Computed net spin moments per atom of crystals that contain oxygen

Using FLEUR and PBEsol, the net spin moments per atom were calculated for 12 crystals that contain oxygen. The results are tabulated below. Before these calculations, all structures were relaxed with r2SCAN. The mean atomic mass is not a calculated result but follows directly from the chemical formula.

```
crystal           structure  net moment per atom (μB)  mean atomic mass (u)
TiV3O8                 P2/m                      0.25                    27
VO2                  P2_1/c                      0.33                    28
Cr2NiO4              spinel                      0.57                    32
ZnCr4CoO8             F-43m                      1.07                    33
Co2NiO4              spinel                      0.29                    34
Cr4CdCoO8             F-43m                      1.07                    36
V3WO8                  C2/m                      0.41                    39
In2NiO4              spinel                      0.29                    50
Sr2HfRuO6              C2/m                      0.20                    55
Ba2AlOsO6             Fm-3m                      0.27                    59
Ba2TaFeO6            P4/mmm                      0.41                    61
BiFeO3     cubic perovskite                      0.60                    63
```

For the 3 entries that contain chromium, the net spin moment per atom averages 0.90 μB. The corresponding mean for the other entries is 0.34 μB. Comparing the mean atomic mass with the net spin moment per atom across the table reveals no consistent pattern.